### Estimated Vickers hardness, formation energy and transverse speed of sound for a set of crystals that contain gallium

Below are the estimated Vickers hardness, formation energy and transverse speed of sound of 11 crystals that contain gallium. The values are results of PBEsol calculations carried out with VASP.

```
crystal,estimated Vickers hardness (GPa),formation energy (eV/atom),transverse speed of sound (km/s)
Al2GaBN4 (Pmm2),20.6,-1.03,5.698
Ga3InN4 (P-4m2),13.2,-0.44,3.697
Ga4SbAsP2 (Pmm2),6.6,-0.26,2.971
Ga2InAsP2 (I-4m2),6.3,-0.29,2.947
AlGa3InAs5 (Imm2),5.7,-0.30,2.736
Ga3Sb2P (Imm2),5.5,-0.18,2.638
Al4Ga2Sb3P3 (Pm),5.5,-0.23,3.014
AlGaIn2As2P2 (Fmm2),5.4,-0.29,2.770
GaP (P4_2/mnm),5.2,-0.32,2.956
Al3GaSb3As (R3m),4.8,-0.16,2.656
AlGaIn2Sb4 (P-42m),3.6,-0.08,2.106
```

For most crystals in the table, a higher transverse speed of sound corresponds to a higher estimated Vickers hardness. One exception is GaP. Its transverse speed of sound is higher than that of AlGa3InAs5 (2.956 km/s against 2.736 km/s), but its estimated Vickers hardness, 5.2 GPa, is lower than that of AlGa3InAs5, 5.7 GPa. Al2GaBN4 has the highest estimated Vickers hardness (20.6 GPa) and AlGaIn2Sb4 the lowest (3.6 GPa).